### Density and volume per atom of crystals of space group P-62m

Values of density and volume per atom for 13 crystals of space group P-62m follow. They were calculated with PBE in VASP. The formula alone gives the mean atomic mass. It is not a calculated result.

| crystal | mean atomic mass (u) | density (g/cm³) | volume per atom (Å³) |
|---|---|---|---|
| LaAl3N2 | 41.31 | 3.9 | 17.6 |
| Na3GeBH2 | 22.06 | 1.6 | 22.4 |
| Bi2Te5 | 150.85 | 7.5 | 33.5 |
| Mg2O | 21.54 | 2.6 | 13.7 |
| TiSe3 | 71.20 | 4.9 | 24.1 |
| Li5Be | 7.29 | 0.8 | 16.1 |
| CsB3N3 | 29.62 | 2.9 | 17.0 |
| ZrO5 | 28.54 | 4.6 | 10.3 |
| Sc2As3Se3 | 68.95 | 5.0 | 22.8 |
| TaAl5 | 52.64 | 5.3 | 16.5 |
| SnSe5 | 85.59 | 6.0 | 23.7 |
| Zn2S | 54.27 | 5.1 | 17.7 |
| Al3H2 | 16.59 | 1.9 | 14.7 |

In most cases a crystal with a higher mean atomic mass also has a higher density. Compared with TaAl5, TiSe3 has the higher mean atomic mass (71.20 u against 52.64 u), yet its density of 4.9 g/cm³ is lower than the 5.3 g/cm³ of TaAl5. More room per atom makes TiSe3 less dense than TaAl5, although its atoms are heavier. The volumes per atom are 24.1 Å³ and 16.5 Å³. The density ranges from 0.8 g/cm³ for Li5Be to 7.5 g/cm³ for Bi2Te5.